The table covers 8 crystals of space group Immm that contain rhodium. Each row gives density and volume per atom as calculated with MACE-MPA-0, using MACE 0.3.16.

<table>
<tr><th>crystal</th><th>density (g/cm³)</th><th>volume per atom (Å³)</th></tr>
<tr><td>NiRh2</td><td>11.037</td><td>13.27</td></tr>
<tr><td>Sc3RhC4</td><td>5.069</td><td>11.70</td></tr>
<tr><td>Cu2Rh</td><td>9.882</td><td>12.88</td></tr>
<tr><td>PtRh2</td><td>15.220</td><td>14.58</td></tr>
<tr><td>Rh2Ir</td><td>15.523</td><td>14.19</td></tr>
<tr><td>Ni4Rh</td><td>9.575</td><td>11.71</td></tr>
<tr><td>Pt2RhIrO8</td><td>10.083</td><td>11.16</td></tr>
<tr><td>PdRh2</td><td>11.905</td><td>14.52</td></tr>
</table>

Of all the crystals here, Rh2Ir comes out with the highest density (15.523 g/cm³), while Sc3RhC4 has the lowest (5.069 g/cm³). On the whole, the density rises with the volume per atom: where the volume per atom is larger, the density tends to be higher too.

Ni4Rh and Pt2RhIrO8 go against this: Ni4Rh has the larger volume per atom (11.71 Å³ against 11.16 Å³), yet its density is lower, 9.575 g/cm³ against 10.083 g/cm³. I use density equals mean atomic mass over volume per atom, with the mass in u, the volume in Å³ and a factor of 1.6605 to reach g/cm³. Nearly the same volume per atom, 11.70 Å³ for Sc3RhC4 and 11.71 Å³ for Ni4Rh, comes here with clearly different values of density: 5.069 g/cm³ and 9.575 g/cm³.